Computed bulk modulus, elastic constant C13 and Young's modulus across crystals of space group P4/mmm

Below are the calculated bulk modulus, elastic constant C13 and Young's modulus of 12 crystals of space group P4/mmm. All values were obtained with EAM in LAMMPS.

```
crystal    bulk modulus (GPa)  C13 (GPa)  Young's modulus (GPa)
Ta3W                   216.97        176                  219.6
Co2Ni9Pt               189.56        161                  201.9
NiCu                   145.24        116                  190.9
AlCuPt6                252.88        221                  186.6
Co2PdPt                210.46        186                  179.8
Co5Ni2Pt3              196.36        179                  165.0
FePd6Pt                201.06        177                  164.1
Fe4CoPd5               178.30        160                  154.1
Fe3Ni4Pt               169.90        151                  151.3
Fe5Ni2Pt3              180.22        174                  129.3
CuAg                   137.85        110                  124.5
FeCu                   122.34        111                   93.2
```

The elastic constant C13 ranges from 110 GPa for CuAg to 221 GPa for AlCuPt6. In most cases, a higher elastic constant C13 goes with a higher bulk modulus. The tendency does not hold for Co5Ni2Pt3 and Ta3W. The elastic constant C13 of Co5Ni2Pt3 is higher, 179 GPa against 176 GPa, but its bulk modulus, 196.36 GPa, is lower than that of Ta3W, 216.97 GPa.